Calculated values only: lattice parameter b, formation energy and volume per atom of 17 crystals of space group Pm, obtained with SIESTA 5.4.2 at the LDA level. Mean atomic masses come from the formulas, not from the calculations.

```
crystal      b (Å)  mean atomic mass (u)  formation energy (eV/atom)  volume per atom (Å³)
ZrHfTe2SeS   3.729                   106                     −1.2543                  24.8
HfPtTe2Se2   3.806                   131                     −0.6455                  24.0
In4SeS3      3.993                    79                     −0.6186                  22.9
ZrWTe2S2     3.385                    99                     −0.9030                  22.9
SiGe5P8      3.730                    46                      0.2459                  22.0
W3MoTe4S4    3.305                   107                     −0.4422                  21.2
GeSnSeS3     3.589                    61                     −0.4096                  21.2
Pt4TeSe6S    3.763                   118                     −0.3301                  20.2
NbMo3Se5S3   3.260                    73                     −0.9046                  19.1
Pt8Si3Ge     3.639                   143                     −0.5841                  14.5
NiPd2IrSi4   3.360                    72                     −0.6198                  13.6
Ni2Ru2SiGe3  3.042                    71                     −0.3406                  13.4
CoNiPt2Si4   3.377                    78                     −0.6989                  13.0
Ni3PtSi3Ge   3.410                    66                     −0.5459                  12.7
Ni3RuSi3Ge   3.056                    54                     −0.5400                  12.3
CoNi3Si3Ge   3.234                    49                     −0.5546                  11.8
Sc4AlInN6    3.132                    34                     −1.9792                  10.7
```

Sorting by volume per atom puts the crystals roughly, but not strictly, in order of rising lattice parameter b. NbMo3Se5S3 and Ni3PtSi3Ge go against this: NbMo3Se5S3 has the larger volume per atom (19.1 Å³ against 12.7 Å³), yet its lattice parameter b is smaller, 3.260 Å against 3.410 Å. Likewise for ZrWTe2S2 against Pt4TeSe6S: the volume per atom of ZrWTe2S2 is larger, 22.9 Å³ against 20.2 Å³, yet its lattice parameter b is smaller, 3.385 Å against 3.763 Å. Mean lattice parameter b: 3.690 Å for the 6 crystals that contain selenium, 3.334 Å for all others.